# Table of formation energy, mean nearest-neighbour distance and effective hole mass for crystals of space group Pm

We calculated formation energy, mean nearest-neighbour distance and effective hole mass for 8 crystals of space group Pm. The method was LDA. The program was VASP. The results are listed below. The mean atomic mass follows directly from the formula of each crystal.

\begin{tabular}{lrrrr}
\hline
crystal & formation energy (eV/atom) & mean atomic mass (u) & mean nearest-neighbour distance (Å) & hole mass (mₑ) \\
\hline
BaCaTi2O6 & -3.52 & 37 & 2.016 & 1.2 \\
Y2ScGaN4 & -1.52 & 44 & 2.052 & 0.9 \\
Cs4GeSnPb2I12 & -1.27 & 133 & 3.193 & 1.0 \\
HfSi4GeN8 & -1.24 & 34 & 1.755 & 1.3 \\
Mg3Cd5S8 & -0.99 & 56 & 2.452 & 0.5 \\
SnH5CIBr2N2 & -0.63 & 38 & 1.588 & 0.2 \\
Ga4Se3S & -0.58 & 68 & 2.389 & 0.2 \\
KTlH4N2 & -0.34 & 34 & 1.400 & 0.5 \\
\hline
\end{tabular}

The formation energy ranges from -3.52 eV/atom for BaCaTi2O6 to -0.34 eV/atom for KTlH4N2. Where the effective hole mass is larger, the formation energy is usually lower. HfSi4GeN8 and Y2ScGaN4 are one exception to this. The effective hole mass of HfSi4GeN8 is larger (1.3 mₑ against 0.9 mₑ). Its formation energy is higher (-1.24 eV/atom against -1.52 eV/atom).